**Net spin moment per atom and density of states near the Fermi level for a set of films that contain nickel**

In this exercise we examine 9 films that contain nickel. The table reports their net spin moment per atom and density of states near the Fermi level, each calculated with LDA (VWN) as implemented in FLEUR. The geometries were not optimized anew: they had been relaxed beforehand with PBEsol.

```
crystal	crystal structure	film	net moment per atom (μB)	DOS within 0.2 eV of the Fermi level (states/eV per atom)
NiPd(100)	–	13 Å, Pd at the surface	0.54	1.69
FeNi2Ru(001)	–	9 Å, Ru at the surface	1.04	1.43
CoNi(110)	P4/mmm	6.9 Å	1.16	1.41
Co3NiPd(001)	–	8 Å, Ni at the surface	1.28	1.40
Fe7Ni2(111)	–	7 Å, Ni at the surface	2.04	1.31
Co3Ni(001)	–	14 Å, Ni at the surface	1.36	1.25
Co4Ni(001)	Immm	18.3 Å	1.41	1.19
MnFeNi2(001)	–	9 Å, Mn at the surface	1.75	1.17
FeNi(001)	–	9 Å, Fe at the surface	1.64	0.80
```

- The highest density of states near the Fermi level in the table belongs to NiPd(100) (1.69 states/eV per atom), the lowest to FeNi(001) (0.80 states/eV per atom).
- In most cases, the crystals whose density of states near the Fermi level is higher are those whose net spin moment per atom is smaller.
- The tendency does not hold in every case. Compare Fe7Ni2(111) and Co4Ni(001): the former has the higher density of states near the Fermi level (1.31 states/eV per atom against 1.19 states/eV per atom), but its net spin moment per atom is larger (2.04 μB against 1.41 μB).